We calculated the c-axis Drude plasma energy and maximum zone-centre phonon frequency without LO shift of 10 crystals of space group I4mm. The method was PBEsol, and the program was the unnamed code.

```
crystal	c-axis Drude plasma energy (eV)	max. phonon at Γ, no LO shift (cm⁻¹)
TiTaNbN3	8.087	618
Nb2VCN2	5.370	649
NbMo2CN2	2.269	676
CdIrSi3	4.290	419
ZrHfSiN3	2.200	708
BaCuSn3	2.126	178
BaGa3Cu	4.492	176
HfTi2C2N	5.258	688
AlNiCu	6.859	314
SrNiGe3	4.042	242
```

The maximum zone-centre phonon frequency without LO shift is highest for ZrHfSiN3 (708 cm⁻¹) and lowest for BaGa3Cu (176 cm⁻¹). For these crystals, the maximum zone-centre phonon frequency without LO shift and the c-axis Drude plasma energy do not seem to be related.

The maximum zone-centre phonon frequency without LO shift is almost equal for NbMo2CN2 (676 cm⁻¹) and HfTi2C2N (688 cm⁻¹). The c-axis Drude plasma energy is not: 2.269 eV for NbMo2CN2, 5.258 eV for HfTi2C2N. The maximum zone-centre phonon frequency without LO shift averages 668 cm⁻¹ over the 5 crystals that contain nitrogen. Over the other crystals it averages 266 cm⁻¹.